### Table of crystals that contain indium with transverse speed of sound and band gap

The table lists transverse speed of sound and band gap for 10 crystals that contain indium. I calculated all values with PBEsol in the unnamed code.

```
crystal       structure  transverse speed of sound (km/s)  band gap (eV)
InAu3BiSb        P2_1/m                             1.095           0.00
AlIn2Fe3Co6        Immm                             3.019           0.00
AlGa3In2Sb6        P3m1                             2.146           0.00
In5AsP3N            R3m                             2.341           0.00
In3Ag3TeSe5          Cm                             1.776           0.00
In4CoPd          P4/mmm                             1.972           0.00
GaInAsP           P-4m2                             2.690           0.38
Al2Ga3In2BP8         Pm                             3.486           0.68
AlGaIn2P4            Pm                             3.062           1.12
Sc2InF9            Cmmm                             3.588           5.68
```

The band gap and the transverse speed of sound tend to rise together in this table. Compare GaInAsP and AlIn2Fe3Co6. The band gap of GaInAsP is larger (0.38 eV against 0.00 eV), but its transverse speed of sound, 2.690 km/s, is lower than that of AlIn2Fe3Co6, 3.019 km/s. The transverse speed of sound is highest for Sc2InF9, with 3.588 km/s, and lowest for InAu3BiSb, with 1.095 km/s.